# Computed minimum direct gap, density, effective hole mass and volume per atom for a set of crystals that contain phosphorus

With VASP 6.6.1, the minimum direct gap, density, effective hole mass and volume per atom were computed at the r2SCAN+D3(BJ) level for 19 crystals that contain phosphorus, which are collected in the following table.

```
crystal	minimum direct gap (eV)	density (g/cm³)	hole mass (mₑ)	volume per atom (Å³)
Ca2AuP (Heusler)	0.74	5.77	0.101	22.15
Ag6AsPS6 (R3)	1.85	5.46	0.515	20.53
P2Te2S (R-3m)	0.83	5.03	0.249	23.07
CuSbP2Se6 (C2)	1.18	4.90	0.650	24.42
Zn2PI (P3m1)	1.25	4.72	0.285	25.38
NaSbP2Se6 (C2)	1.61	4.26	1.050	26.50
NbPS4 (Cm)	0.85	3.77	0.688	18.49
PBr3 (P6_3)	3.42	3.37	6.078	33.36
B2PN (Pmc2_1)	1.21	3.22	0.297	8.59
InB5P3N3 (Amm2)	0.69	3.11	0.195	13.52
GaB5P3N3 (Amm2)	0.80	2.73	0.230	13.13
SiP2 (Pbam)	1.35	2.46	0.680	20.28
PHF2 (P2_12_12_1)	3.44	2.38	1.162	12.20
AlSiPS (P3m1)	2.32	2.32	0.552	21.13
AlB5P3N3 (Amm2)	0.83	2.31	0.248	12.94
AlBPN (P-6m2)	1.00	2.21	0.240	15.53
B2PN (Cmm2)	1.24	2.15	0.499	12.86
B2PN (P-6m2)	0.58	2.10	0.117	13.19
PCl2 (P-1)	2.79	2.08	1.330	27.05
```

Crystals with a larger effective hole mass tend to have a larger minimum direct gap as well. An exception to this tendency is NbPS4: its effective hole mass is larger than that of Zn2PI (0.688 mₑ against 0.285 mₑ), yet its minimum direct gap is smaller (0.85 eV against 1.25 eV). The series AlB5P3N3 0.248 mₑ, GaB5P3N3 0.230 mₑ, InB5P3N3 0.195 mₑ differs only in one element, taken from successive periods of the same group. The effective hole mass becomes smaller at every step.